Below are effective electron mass and band gap of 6 crystals that contain oxygen, calculated with LDA using FLEUR. All structures had been relaxed with r2SCAN before these runs.

```
crystal           structure  electron mass (mₑ)  band gap (eV)
PbSb2O6               P-31m                0.40           2.03
Sr2ScNbO6             Fm-3m                0.57           2.71
ThO2               fluorite                1.58           4.34
ZrO2               fluorite                0.76           3.24
Mg4ZnHgO6             P-3m1                0.41           1.19
HfPbO3     cubic perovskite                0.26           2.36
```

- The band gap and the effective electron mass tend to move together: larger band gap, larger effective electron mass.
- HfPbO3 and Mg4ZnHgO6 go against this: HfPbO3 has the larger band gap (2.36 eV vs 1.19 eV), yet its effective electron mass is smaller (0.26 mₑ vs 0.41 mₑ).
- The band gap ranges from 1.19 eV for Mg4ZnHgO6 to 4.34 eV for ThO2.

LDA usually underestimates band gaps compared with measurement.